Results for crystals of space group P6_3/mmc: volume per atom and density

Calculations with EAM in LAMMPS 22 Jul 2025 were carried out for 10 crystals of space group P6_3/mmc, and the resulting volume per atom and density are collected below. Mean atomic masses are given for reference and were obtained from the formulae, not from the calculations.

\begin{tabular}{lrrr}
\hline
crystal & volume per atom (Å³) & density (g/cm³) & mean atomic mass (u) \\
\hline
TaPd3 & 15.705 & 13.22 & 125.1 \\
CuAu2 & 15.348 & 16.50 & 152.5 \\
Co3W & 12.142 & 12.33 & 90.2 \\
NiCu3 & 11.792 & 8.78 & 62.3 \\
TaFe2 & 13.032 & 12.43 & 97.5 \\
Fe2W & 12.802 & 12.78 & 98.5 \\
TiFe2 & 13.270 & 6.66 & 53.2 \\
CoPd3 & 14.031 & 11.19 & 94.5 \\
Re & 14.750 & 20.96 & 186.2 \\
Cu3Pd & 12.755 & 9.67 & 74.3 \\
\hline
\end{tabular}

A higher density mostly goes with a higher mean atomic mass. An exception is seen for Co3W and CoPd3: Co3W has the higher density of the two (12.33 g/cm³ against 11.19 g/cm³), yet its mean atomic mass is lower (90.2 u against 94.5 u).

The volume per atom is 14.031 Å³ for CoPd3 and 12.142 Å³ for Co3W. This difference is why CoPd3 is less dense although its atoms are heavier: density is mean atomic mass divided by volume per atom. The highest density in the table is found for Re (20.96 g/cm³), the lowest for TiFe2 (6.66 g/cm³).